The table below lists the density, volume per atom and elastic constant C44 of 9 crystals that contain indium, calculated with CHGNet 0.3.0 in the chgnet package.

| crystal | structure | density (g/cm³) | volume per atom (Å³) | C44 (GPa) |
|---|---|---|---|---|
| InAlSb2 | P3m1 | 4.8 | 33.2 | 1.6 |
| InAlN2 | P3m1 | 5.3 | 13.3 | 40.2 |
| ScInO3 | R3c | 5.5 | 12.6 | 56.6 |
| InAgO3 | R3m | 6.7 | 13.4 | 38.4 |
| In2O3 | R-3c | 7.0 | 13.3 | 33.5 |
| YIn3 | Cu3Au type | 7.2 | 25.2 | 5.8 |
| InFe2BiO6 | R3 | 7.2 | 12.3 | 40.0 |
| GdIn3 | Cu3Au type | 8.2 | 25.5 | 9.0 |
| LuIn3 | Cu3Au type | 8.8 | 24.5 | 7.3 |

Crystals with a larger volume per atom mostly have a lower elastic constant C44. InAlN2 and InFe2BiO6 go against this. The volume per atom of InAlN2 is larger (13.3 Å³ against 12.3 Å³), but its elastic constant C44 is higher than that of InFe2BiO6 (40.2 GPa against 40.0 GPa). The lowest elastic constant C44 belongs to InAlSb2, at 1.6 GPa. The highest belongs to ScInO3, at 56.6 GPa.